Minimum direct gap, ionisation energy and surface energy for a set of films that contain sulfur

Here we present minimum direct gap, ionisation energy and surface energy for 7 films that contain sulfur, all calculated with r2SCAN in the unnamed code.

\begin{tabular}{lrrrrr}
\hline
crystal & crystal structure & film & minimum direct gap (eV) & ionisation energy (eV) & surface energy (J/m²) \\
\hline
Cd4PbS5(010) & C2/m & 5.8 Å & 0.22 & 4.89 & 0.8 \\
In4CdSb4S(11-20) & R3m & 6.8 Å & 0.86 & 4.96 & 0.4 \\
GeSnSeS(11-20) & R3m & 8.0 Å & 1.34 & 4.94 & 0.2 \\
AlAgHg2S4(100) & I-42m & 11.5 Å & 1.62 & 6.59 & 0.4 \\
LaAgSO(100) & P4/nmm & 4.1 Å & 1.75 & 4.92 & 0.8 \\
Bi2SO2(100) & Pnnm & 7.6 Å & 2.11 & 5.09 & 0.5 \\
Be4CdSe2S3(11-20) & R3m & 3.6 Å & 3.63 & 6.61 & 0.3 \\
\hline
\end{tabular}

At the two ends of the minimum direct gap range sit Be4CdSe2S3(11-20), with 3.63 eV, and Cd4PbS5(010), with 0.22 eV. The ionisation energy and the minimum direct gap broadly rise together: where the ionisation energy is higher, the minimum direct gap is mostly larger.

Compare In4CdSb4S(11-20) and LaAgSO(100): the ionisation energy is higher for In4CdSb4S(11-20) (4.96 eV against 4.92 eV), while the minimum direct gap of In4CdSb4S(11-20) is smaller (0.86 eV against 1.75 eV). With almost equal ionisation energies of 4.89 eV and 4.92 eV, Cd4PbS5(010) and LaAgSO(100) still differ clearly in minimum direct gap: 0.22 eV against 1.75 eV.